Using the unnamed code with r2SCAN, we calculated the density of states near the Fermi level, elastic constant C12, shear modulus and elastic constant C11 of 6 crystals of space group P-6m2 that contain phosphorus. The table summarises these values.

```
crystal  DOS within 0.2 eV of the Fermi level (states/eV per atom)  C12 (GPa)  shear modulus (GPa)  C11 (GPa)
Ta2AsP                                                         0.1        113                  124     286.57
Mo2AsP                                                         0.4        116                  130     325.78
Nb2AsP                                                         0.2        103                  113     259.48
Mo2SiP                                                         0.4        117                  129     320.00
TaNb2P3                                                        0.2        116                  124     287.75
Mo2SbP                                                         0.6        104                  105     267.28
```

There is a general tendency for the shear modulus to be higher in crystals whose elastic constant C11 is higher. Not every pair follows this. Although Mo2SbP has a higher elastic constant C11 than Nb2AsP (267.28 GPa against 259.48 GPa), its shear modulus is lower (105 GPa against 113 GPa). For the shear modulus, the two extremes are Mo2AsP, at 130 GPa, and Mo2SbP, at 105 GPa.